I ran SevenNet-l3i5 calculations in SevenNet for 7 crystals of space group C2/m that contain chlorine, and the table below gives the bulk modulus and lattice parameter c that came out of them.

| crystal | bulk modulus (GPa) | c (Å) |
|---|---|---|
| Y4SbClO4 | 71 | 7.940 |
| Ba4Co2P3Cl3 | 32 | 8.660 |
| Rb6Br5Cl | 14 | 9.312 |
| Sb4PClO4 | 42 | 7.944 |
| In4PClO4 | 67 | 8.441 |
| Bi4PClO4 | 45 | 8.201 |
| Sc4PClO4 | 80 | 8.000 |

Rb6Br5Cl comes out with the largest lattice parameter c in the table (9.312 Å), and Y4SbClO4 with the smallest lattice parameter c (7.940 Å). The bulk modulus tends to move opposite to the lattice parameter c, in the sense that crystals whose lattice parameter c is larger mostly have a lower bulk modulus. In4PClO4 and Sb4PClO4 go against the trend. With a lattice parameter c of 8.441 Å, In4PClO4 lies above Sb4PClO4 at 7.944 Å, while its bulk modulus is higher, at 67 GPa against 42 GPa. A similar lattice parameter c does not guarantee a similar bulk modulus: Y4SbClO4 and Sb4PClO4 have lattice parameters c of 7.940 Å and 7.944 Å but bulk moduli of 71 GPa and 42 GPa.